We calculated the Fermi velocities of 8 crystals that contain gold with LDA, using FLEUR, and collected the results in this table. The structures used here come from an earlier relaxation with PBEsol. The mean atomic mass is taken from the formula rather than from the calculations.

```
crystal     structure  mean Fermi velocity (×10⁵ m/s)  mean atomic mass (u)
Au3Pd           P-6m2                           8.152                174.33
AuSn        NiAs type                          11.531                157.84
CdAu             R-3m                          11.922                154.69
Ag2Au    antifluorite                          10.810                137.57
AuPd2            Immm                           2.992                136.60
Ag3Au      Cu3Au type                          10.737                130.15
Cu2Au    antifluorite                           8.763                108.02
Li2GaAu         F-43m                          10.305                 70.14
```

The Fermi velocity ranges from 2.992 ×10⁵ m/s for AuPd2 up to 11.922 ×10⁵ m/s for CdAu. For this set, the Fermi velocity and the mean atomic mass look largely unrelated.